# Calculated gap between filled and empty levels and distance to the site's neighbours of tantalum-doped crystals that contain oxygen

For 11 tantalum-doped crystals that contain oxygen, the gap between filled and empty levels and distance to the site's neighbours were calculated with r2SCAN using VASP. The results are given in the table.

| crystal | crystal structure | defect | gap between filled and empty levels (eV) | mean distance to neighbours (Å) |
|---|---|---|---|---|
| BiFeO3 | R3c | Ta-doped, cell of 40 atoms | 0.0 | 2.0330 |
| MgMoO4 | P2/c | Ta-doped, cell of 24 atoms | 0.0 | 1.9233 |
| Zr3GeO8 | I-42m | Ta-doped, cell of 24 atoms | 0.4 | 1.9761 |
| ThGeO4 | I4_1/amd | Ta-doped, cell of 36 atoms | 0.6 | 2.2437 |
| HfWO5 | Cc | Ta-doped, cell of 28 atoms | 0.6 | 2.0149 |
| Ba2NbFeO6 | Fm-3m | Ta-doped, cell of 40 atoms | 1.0 | 2.0015 |
| Hf2SiGeO8 | I-4 | Ta-doped, cell of 24 atoms | 1.4 | 2.1684 |
| KNbO3 | R3m | Ta-doped, cell of 35 atoms | 2.7 | 1.9167 |
| CaV2O6 | C2/m | Ta-doped, cell of 27 atoms | 3.0 | 1.9362 |
| ScNbSi2O8 | I-4m2 | Ta-doped, cell of 48 atoms | 3.3 | 2.1148 |
| LiNbO3 | R-3 | Ta-doped, cell of 40 atoms | 4.4 | 2.0054 |

Sorting the crystals by distance to the site's neighbours does not produce any clear ordering in gap between filled and empty levels. For Ta-doped MgMoO4 and Ta-doped CaV2O6, the distance to the site's neighbours differs only slightly (1.9233 Å against 1.9362 Å), whereas the gap between filled and empty levels differs considerably (0.0 eV against 3.0 eV).